This entry gives the calculated linear thermal expansion coefficient at 300 K, Young's modulus, transverse speed of sound and effective electron mass for 8 crystals that contain lutetium, obtained with PBEsol in VASP.

| crystal | linear thermal expansion at 300 K (×10⁻⁶/K) | Young's modulus (GPa) | transverse speed of sound (km/s) | electron mass (mₑ) |
|---|---|---|---|---|
| Lu2VPO8 (I-4m2) | 4 | 162.90 | 3.11 | 1.74 |
| RbLuS2 (R-3m) | 14 | 76.62 | 2.41 | 0.48 |
| Lu2Si2O7 (C2/m) | 1 | 172.04 | 3.24 | 0.46 |
| NaLuS2 (R-3m) | 17 | 84.81 | 2.59 | 0.49 |
| LaLuV2O8 (I-4m2) | 4 | 116.73 | 2.82 | 1.17 |
| Lu2VAsO8 (I-4m2) | 4 | 156.07 | 2.99 | 2.13 |
| LuBO3 (R-3c) | 2 | 173.68 | 3.09 | 0.47 |
| LuBi2ClO4 (P4/mmm) | 15 | 107.55 | 2.17 | 0.25 |

The table shows a tendency for the transverse speed of sound to be higher when the Young's modulus is higher. Compared with Lu2VPO8, LuBO3 has a higher Young's modulus (173.68 GPa against 162.90 GPa) and still a transverse speed of sound that is lower (3.09 km/s against 3.11 km/s). At 3.24 km/s, the transverse speed of sound of Lu2Si2O7 is the highest in the table. The lowest transverse speed of sound belongs to LuBi2ClO4, with 2.17 km/s. Such calculations do not reveal whether each of these crystals can be made. A few of them exist only on paper.